Selenium vacancies: defect formation energy and gap between filled and empty levels

The table below lists the defect formation energy and gap between filled and empty levels of 9 selenium vacancies. All values were calculated with PBEsol in CP2K 2026.2.

```
crystal,crystal structure,defect,defect formation energy (eV),gap between filled and empty levels (eV)
Cd2SeS,P3m1,"Se vacancy (site 2 of 2), cell of 31 atoms",2.66,0.977
HfSiSe,Pmmn,"Se vacancy, −1% biaxial strain in the (100) plane, cell of 23 atoms",3.29,0.000
MgZnSe2,R3m,"Se vacancy (next to 3 Mg and 1 Zn), cell of 27 atoms",3.10,1.678
PbSe,rock salt,"Se vacancy, cell of 31 atoms",2.16,0.000
SnPb5Se2S4,Cmmm,"Se vacancy (site 1 of 2), cell of 23 atoms",2.02,0.000
Ge3TeSeS,P3m1,"Se vacancy, cell of 23 atoms",2.16,0.270
Pb2SeS,Pmmm,"Se vacancy, +0.75% biaxial strain in the (100) plane, cell of 31 atoms",1.84,0.000
ZnCd2SeS2,P3m1,"Se vacancy (site 2 of 2), cell of 35 atoms",1.81,0.919
LiAsSe2,C2/m,"Se vacancy (6-fold site), cell of 31 atoms",1.16,0.096
```

Sorting by gap between filled and empty levels does not put the defect formation energy values into any recognisable order.

Each defect is taken as neutral, and any atom added or removed is exchanged with the pure element.